Calculated density of states near the Fermi level and work function for films with (110) faces

We start from 6 films with (110) faces. For each of them the table gives the density of states near the Fermi level and work function, calculated at the PBE+D4 level with VASP 6.6.1. We did not relax the structures again, since they had already been relaxed with PBEsol.

```
crystal        crystal structure    film  DOS within 0.2 eV of the Fermi level (states/eV per atom)  work function (eV)
InAgAu(110)         half-Heusler  11.3 Å                                                        0.4                 4.3
BaInCuH6(110)              F-43m  10.8 Å                                                        0.2                 3.8
LaO(110)               rock salt   9.0 Å                                                        0.7                 2.6
SrCu2N2(110)                P2/m  12.5 Å                                                        0.7                 2.9
LaInCu2(110)             Heusler   7.2 Å                                                        0.6                 3.1
Li2AlAg(110)               F-43m   4.4 Å                                                        0.3                 3.3
```

Crystals with a higher density of states near the Fermi level mostly have a smaller work function, although this is a tendency rather than a strict rule. InAgAu(110) and BaInCuH6(110) go against this. The density of states near the Fermi level is higher for InAgAu(110) (0.4 states/eV per atom) than for BaInCuH6(110) (0.2 states/eV per atom), whereas the work function of InAgAu(110), 4.3 eV, is larger than that of BaInCuH6(110), 3.8 eV.